This table lists the volume per atom and density of 20 crystals of three elements, which I calculated with PBE in VASP. The mean atomic mass is not a result of the calculations. It follows directly from each formula.

```
crystal          structure  volume per atom (Å³)  mean atomic mass (u)  density (g/cm³)
Y3Mg2I2             P6/mmm                 39.56                  81.3             3.41
YAl3N4              I4/mmm                 10.43                  28.2             4.50
Zn3InN3              Pm-3m                 16.26                  50.4             5.15
Nb2PdSe4              P2/m                 20.68                  86.9             6.98
Sn2As2Te            I4/mmm                 26.61                 103.0             6.43
Al3BiO              P4/mmm                 19.43                  61.2             5.23
Li2SiN3             P6/mmm                  7.67                  14.0             3.03
LiBeF3    cubic perovskite                  8.87                  14.6             2.73
B4Bi3P               I-42m                 18.15                  87.6             8.02
Nd2GeB               P-3m1                 24.46                  93.0             6.31
Sn2PbS3                 Cm                 26.16                  90.1             5.72
NaCuH4              P4/mmm                  8.40                  15.1             2.98
Ge2SbO3             P4/mmm                 15.76                  52.5             5.53
Al2W2O              P6/mmm                 19.49                  87.5             7.46
Ca4Si3N               P4mm                 23.05                  32.3             2.33
ScSi2O3             I4/mmm                 12.10                  24.9             3.41
MgPd3B3              Pm-3m                 14.37                  53.7             6.21
ScB2P3                P4mm                 12.71                  26.6             3.47
Ti5WC6               P-3m1                 10.22                  41.3             6.71
MgPtS3                Pmm2                 17.61                  63.1             5.95
```

The volume per atom ranges from 7.67 Å³ for Li2SiN3 up to 39.56 Å³ for Y3Mg2I2. Crystals with a larger volume per atom mostly have a higher mean atomic mass as well. This does not hold for Ca4Si3N and MgPtS3: Ca4Si3N has the larger volume per atom of the two, 23.05 Å³ against 17.61 Å³, and still the lower mean atomic mass, 32.3 u against 63.1 u. Y3Mg2I2 and B4Bi3P also go against the tendency. Y3Mg2I2 has the larger volume per atom (39.56 Å³ against 18.15 Å³), yet its mean atomic mass of 81.3 u is lower than that of B4Bi3P, which is 87.6 u. Of the crystals in the table, 3 contain magnesium. Their mean volume per atom is 23.85 Å³, while the others average 16.50 Å³.